Calculated basal-plane product of resistivity and mean free path, net spin moment per atom and mean nearest-neighbour distance of crystals that contain molybdenum

Using VASP at the PBE level, the basal-plane product of resistivity and mean free path, net spin moment per atom and mean nearest-neighbour distance were worked out for 7 crystals that contain molybdenum, as the table shows. The mean atomic mass in the table was not a result of the calculations. It followed directly from the chemical formula.

```
crystal   structure  basal-plane product of resistivity and mean free path (×10⁻¹⁶ Ω m²)  mean atomic mass (u)  net moment per atom (μB)  mean nearest-neighbour distance (Å)
CoRu2Mo       P-6m2                                                                5.735                  89.3                     0.371                                 2.61
Ta2MoN3       P-62m                                                               15.593                  83.3                     0.060                                 2.07
TiMo         P4/mmm                                                                5.586                  71.9                     0.123                                 2.65
FeMo         P4/nmm                                                                7.726                  75.9                     1.055                                 2.58
TiMoN2        P-6m2                                                                9.500                  43.0                     0.045                                 2.16
NiMo         P4/mmm                                                                4.893                  77.3                     0.037                                 2.64
TaMnMoP3         R3                                                               19.393                  70.8                     0.125                                 2.41
```

Crystals with a larger basal-plane product of resistivity and mean free path mostly had a smaller mean nearest-neighbour distance. One exception was TiMo compared with NiMo. Its basal-plane product of resistivity and mean free path was larger, at 5.586 ×10⁻¹⁶ Ω m² versus 4.893 ×10⁻¹⁶ Ω m², but its mean nearest-neighbour distance, at 2.65 Å, was larger than the 2.64 Å of NiMo. The basal-plane product of resistivity and mean free path ranged from 4.893 ×10⁻¹⁶ Ω m² for NiMo to 19.393 ×10⁻¹⁶ Ω m² for TaMnMoP3.